Crystals of three elements: Young's modulus, maximum zone-centre phonon frequency without LO shift and Debye temperature

The table lists Young's modulus, maximum zone-centre phonon frequency without LO shift and Debye temperature for 16 crystals of three elements, calculated with PBEsol in the unnamed plane-wave code. The mean atomic mass column comes from the formula, not from the calculations.

| crystal | structure | Young's modulus (GPa) | mean atomic mass (u) | max. phonon at Γ, no LO shift (cm⁻¹) | elastic Debye temperature (K) |
|---|---|---|---|---|---|
| Ca3SiSe | Imma | 34.9 | 45 | 285.52 | 244.6 |
| In4SbP3 | Cm | 72.7 | 84 | 319.44 | 258.6 |
| Hg5Te2Se3 | R3m | 37.5 | 150 | 168.94 | 139.8 |
| Ni3AuSn2 | P6/mmm | 141.0 | 102 | 261.56 | 298.1 |
| NaGaS2 | I-42d | 30.7 | 39 | 370.63 | 234.8 |
| Sc2BiF9 | Cmmm | 85.4 | 39 | 600.90 | 381.6 |
| ScZnNi | Cmcm | 141.8 | 56 | 249.01 | 398.6 |
| TiSiO4 | I-4m2 | 247.8 | 23 | 793.15 | 764.0 |
| YSc4N5 | Immm | 365.1 | 34 | 631.71 | 816.3 |
| Hf3Si3N8 | P-6 | 109.7 | 52 | 959.28 | 350.1 |
| TaW2N3 | R32 | 522.9 | 98 | 559.87 | 546.9 |
| HfMo2N3 | C2/m | 519.2 | 69 | 605.12 | 660.8 |
| Cu2PtW | P4/mmm | 102.1 | 127 | 204.53 | 215.6 |
| NbAl5Pt2 | I4/mmm | 174.0 | 77 | 349.91 | 378.0 |
| Ga2AsP | Pmn2_1 | 117.6 | 61 | 364.68 | 374.6 |
| Co2AgMo | P4/mmm | 218.0 | 80 | 264.79 | 398.1 |

A higher Young's modulus generally goes with a higher Debye temperature here, though not in every case. One exception: the Young's modulus of Ni3AuSn2 is higher than that of Sc2BiF9, 141.0 GPa against 85.4 GPa, yet its Debye temperature, 298.1 K, is lower than 381.6 K. Likewise, Hg5Te2Se3 has a higher Young's modulus than NaGaS2 (37.5 GPa vs. 30.7 GPa) but a lower Debye temperature (139.8 K vs. 234.8 K). Crystals that contain nitrogen (4 of them) average 379.2 GPa in Young's modulus. The others average 117.0 GPa.